# Computed mean nearest-neighbour distance and density in crystals of space group Cm

The table below lists the mean nearest-neighbour distance and density of 10 crystals of space group Cm, all calculated with GFN1-xTB in tblite.

```
crystal     mean nearest-neighbour distance (Å)  density (g/cm³)
AlB4AsN4                                 1.5287              2.7
B4PN3                                    1.6363              3.2
Al6GaAs6N                                2.2857              4.1
Al5GaAs5P                                2.4061              3.9
Al2GaIn2P5                               2.4240              3.6
GaInP2                                   2.4472              4.3
Ga3AlAs4                                 2.4583              4.8
In5As4N                                  2.4592              5.9
SiGe9Sn2                                 2.4936              5.0
Si2Ge7Sn3                                2.5063              5.0
```

Crystals with a higher density tend to have a larger mean nearest-neighbour distance as well. An example of an exception is provided by Al6GaAs6N and Al2GaIn2P5. The density is higher for Al6GaAs6N (4.1 g/cm³) than for Al2GaIn2P5 (3.6 g/cm³), but the mean nearest-neighbour distance is smaller for Al6GaAs6N, at 2.2857 Å against 2.4240 Å. The density ranges from 2.7 g/cm³ for AlB4AsN4 to 5.9 g/cm³ for In5As4N. It should be kept in mind that such calculations say nothing about whether every one of these crystals can be synthesised. Some are known only on paper.